# Survey of crystals that contain silicon: elastic constant C33 and Debye temperature

For 11 crystals that contain silicon, the elastic constant C33 and Debye temperature were calculated with PET-OMat-S, using UPET. The table collects the results. Calculations of this kind do not show whether all of these crystals can be made. Some of them exist only on paper.

| crystal | structure | C33 (GPa) | elastic Debye temperature (K) |
|---|---|---|---|
| NbSi3C4 | P3m1 | 446.2 | 742.10 |
| Nb8GaNi2Si | P422 | 269.8 | 410.16 |
| HfCo2Si | P4/mmm | 311.5 | 357.14 |
| Ni2HgSi | P4/mmm | 155.6 | 270.08 |
| Si3As4 | P6_3/m | 72.6 | 251.57 |
| TiCoNiSi3 | R3m | 245.9 | 481.52 |
| Hf2SiC | R-3m | 258.8 | 337.63 |
| TaNi6Si4 | P-6m2 | 280.0 | 440.68 |
| Ti2Pt2SiGe | R3m | 266.9 | 334.13 |
| SiSn | R-3m | 97.6 | 237.66 |
| TaGaSi | P3_212 | 355.5 | 393.76 |

As a rule, though not without exceptions, a higher elastic constant C33 goes with a higher Debye temperature in this table. The tendency does not hold for HfCo2Si and TiCoNiSi3. The elastic constant C33 of HfCo2Si is higher (311.5 GPa against 245.9 GPa), but its Debye temperature is lower (357.14 K against 481.52 K). The trend also fails for TaGaSi relative to TaNi6Si4. Although its elastic constant C33 is higher (355.5 GPa versus 280.0 GPa), TaGaSi has a Debye temperature of 393.76 K, which is lower than the 440.68 K of TaNi6Si4.